# Minimum optical phonon frequency and Young's modulus in crystals of four elements, computed values

Using MACE 0.3.16 with MACE-MPA-0, minimum optical phonon frequency and Young's modulus were calculated for 14 crystals of four elements. The table gives the results.

| crystal | structure | min. optical phonon at Γ (cm⁻¹) | Young's modulus (GPa) |
|---|---|---|---|
| BaCaC2O6 | R-3m | -100 | 54.1 |
| Cd2MoSiO6 | Fm-3m | -249 | 135.4 |
| Ti3V2CN4 | R-3m | 96 | 325.1 |
| Ti2Ta2CN | Pm | 74 | 237.8 |
| MgZr2ZnO6 | R3 | 76 | 172.5 |
| NaTa2BiO6 | Fm-3m | -93 | 191.6 |
| SrSc2B2O7 | R32 | 44 | 53.1 |
| TiTa2SiC2 | I4mm | 71 | 210.7 |
| AlGaPN | Pmm2 | 143 | 116.6 |
| LiLaTi2O6 | P4/mmm | -231 | 226.5 |
| Sr2TiReO6 | Fm-3m | -74 | 198.6 |
| TaCo6SiGe | P-6 | -45 | 161.3 |
| Fe2NiMo2Si4 | P3m1 | 62 | 105.7 |
| Al5InAs3P3 | Cm | 82 | 93.8 |

Between Cd2MoSiO6 (-249 cm⁻¹) and AlGaPN (143 cm⁻¹) lies the whole spread of minimum optical phonon frequency in this table. Within this set, the Young's modulus cannot be read off from the minimum optical phonon frequency. The 7 crystals that contain oxygen have a mean minimum optical phonon frequency of -90 cm⁻¹. The others average 69 cm⁻¹. In the phonon table, a negative frequency stands for an imaginary one. Any such entry means the structure is not stable in this form. Caution: being calculated does not mean a crystal can be made. Some in this list exist only on paper.